**Crystals that contain magnesium: calculated minimum direct gaps**

This table gives minimum direct gaps for 15 crystals that contain magnesium. The values are not measured. They were calculated with r2SCAN+D3(BJ), using VASP. Before these calculations, the structures had been relaxed with PBE, which is a different method. The mean atomic mass in the table is not a result of the calculations. It follows directly from the chemical formula.

| crystal | minimum direct gap (eV) | mean atomic mass (u) |
|---|---|---|
| MgCdGe2O6 (R3) | 3.004 | 37.80 |
| MgSiO3 (Pnma) | 6.393 | 20.08 |
| MgCd4Se5 (R3m) | 1.208 | 86.88 |
| MgZn5O6 (Cm) | 1.525 | 37.27 |
| MgH2 (rutile) | 5.200 | 8.77 |
| Mg2Cd2HgSe5 (P3m1) | 0.598 | 86.89 |
| MgSiO3 (C2/m) | 5.487 | 20.08 |
| MgZn3Cd2O6 (Cm) | 0.970 | 45.10 |
| MgZnCdS3 (P3m1) | 2.101 | 49.71 |
| MgZn2O3 (P6_3mc) | 1.788 | 33.84 |
| MgSiO3 (P2_1/c) | 5.369 | 20.08 |
| Mg6HgTe7 (R3m) | 1.127 | 88.54 |
| Mg2Cd3HgTe6 (Cm) | 1.216 | 112.67 |
| Mg2Cd2HgTe5 (P3m1) | 0.620 | 111.20 |
| MgGeO3 (C2/c) | 3.295 | 28.99 |

The largest minimum direct gap in the table belongs to MgSiO3 (Pnma) (6.393 eV), and the smallest to Mg2Cd2HgSe5 (0.598 eV). In general, the minimum direct gap is smaller where the mean atomic mass is higher, although there are exceptions. Mg2Cd3HgTe6 and Mg2Cd2HgSe5 do not follow this tendency. Mg2Cd3HgTe6 has the higher mean atomic mass (112.67 u against 86.89 u), but its minimum direct gap is larger (1.216 eV against 0.598 eV).